## Summary of calculated density of states near the Fermi level, mean nearest-neighbour distance, formation energy and band gap in crystals of three elements

We calculated the density of states near the Fermi level, mean nearest-neighbour distance, formation energy and band gap of 9 crystals of three elements with r2SCAN+D3(BJ), using the unnamed plane-wave code, and collect the results here.

```json
[
  {"crystal": "Ti2CuRu (P4/mmm)", "DOS within 0.2 eV of the Fermi level (states/eV per atom)": 0.899, "mean nearest-neighbour distance (Å)": 2.63, "formation energy (eV/atom)": -0.43, "band gap (eV)": 0.0},
  {"crystal": "CaGaC (P4/nmm)", "DOS within 0.2 eV of the Fermi level (states/eV per atom)": 0.754, "mean nearest-neighbour distance (Å)": 2.12, "formation energy (eV/atom)": 0.24, "band gap (eV)": 0.0},
  {"crystal": "Ti3VSi4 (Pmmm)", "DOS within 0.2 eV of the Fermi level (states/eV per atom)": 0.576, "mean nearest-neighbour distance (Å)": 2.56, "formation energy (eV/atom)": -0.52, "band gap (eV)": 0.0},
  {"crystal": "ScAuO2 (P4/mmm)", "DOS within 0.2 eV of the Fermi level (states/eV per atom)": 0.471, "mean nearest-neighbour distance (Å)": 2.17, "formation energy (eV/atom)": -1.52, "band gap (eV)": 0.0},
  {"crystal": "BaCu2As2 (I4/mmm)", "DOS within 0.2 eV of the Fermi level (states/eV per atom)": 0.449, "mean nearest-neighbour distance (Å)": 2.63, "formation energy (eV/atom)": -0.61, "band gap (eV)": 0.0},
  {"crystal": "Nb5CN4 (R-3m)", "DOS within 0.2 eV of the Fermi level (states/eV per atom)": 0.396, "mean nearest-neighbour distance (Å)": 2.19, "formation energy (eV/atom)": -1.09, "band gap (eV)": 0.0},
  {"crystal": "InAu3Sb2 (I4/mmm)", "DOS within 0.2 eV of the Fermi level (states/eV per atom)": 0.389, "mean nearest-neighbour distance (Å)": 2.77, "formation energy (eV/atom)": -0.09, "band gap (eV)": 0.0},
  {"crystal": "Hf3CN2 (P-3m1)", "DOS within 0.2 eV of the Fermi level (states/eV per atom)": 0.248, "mean nearest-neighbour distance (Å)": 2.26, "formation energy (eV/atom)": -1.74, "band gap (eV)": 0.0},
  {"crystal": "ScB3N4 (Imm2)", "DOS within 0.2 eV of the Fermi level (states/eV per atom)": 0.133, "mean nearest-neighbour distance (Å)": 1.52, "formation energy (eV/atom)": -0.55, "band gap (eV)": 0.0}
]
```

Knowing the mean nearest-neighbour distance of a crystal here tells you little about its formation energy. The mean nearest-neighbour distance is largest for InAu3Sb2, with 2.77 Å, and smallest for ScB3N4, with 1.52 Å.